For 12 films that contain selenium, the band gap and electron affinity were calculated with PBE in CP2K 2026.2. The results follow. Relaxation of the structures was done separately, with LDA, before the present calculations.

```
crystal             crystal structure    film  band gap (eV)  electron affinity (eV)
LiSbSe2(010)                       Cm   5.6 Å          0.231                    4.57
TlSe(101)                      I4/mcm   7.8 Å          0.510                    4.24
Sb4Te3Se3(010)                     Cm   6.2 Å          0.343                    4.00
Zn3Cd2Se2S3(11-20)                R3m   7.9 Å          2.083                    3.86
GaCuSe2(110)                    I-42d   7.8 Å          1.207                    3.79
Pb2TeSe(11-20)                   R-3m   8.8 Å          0.845                    3.72
Cd3Te2Se(11-20)                  P3m1   6.7 Å          1.682                    3.55
ZnSe(110)                 zinc blende   7.9 Å          2.046                    3.53
Zn5Se2S3(11-20)                   R3m   5.7 Å          2.479                    3.41
Mg2SeS(11-20)                     R3m   6.1 Å          2.827                    3.32
Bi2SeO2(101)                   I4/mmm  11.0 Å          1.441                    3.08
K2Se(111)                antifluorite  17.2 Å          2.170                    1.19
```

The band gap and the electron affinity broadly move in opposite directions across the table. An exception is Zn3Cd2Se2S3(11-20). With a larger band gap than Bi2SeO2(101) (2.083 eV and 1.441 eV), it has the larger electron affinity (3.86 eV and 3.08 eV). A further exception is Mg2SeS(11-20), which has a larger band gap than K2Se(111) (2.827 eV against 2.170 eV), yet its electron affinity is larger: 3.32 eV against 1.19 eV. Averaged over the 3 crystals that contain sulfur, the band gap is 2.463 eV. The remaining crystals average 1.164 eV. Of all entries, Mg2SeS(11-20) has the largest band gap, at 2.827 eV. LiSbSe2(010) has the smallest, at 0.231 eV.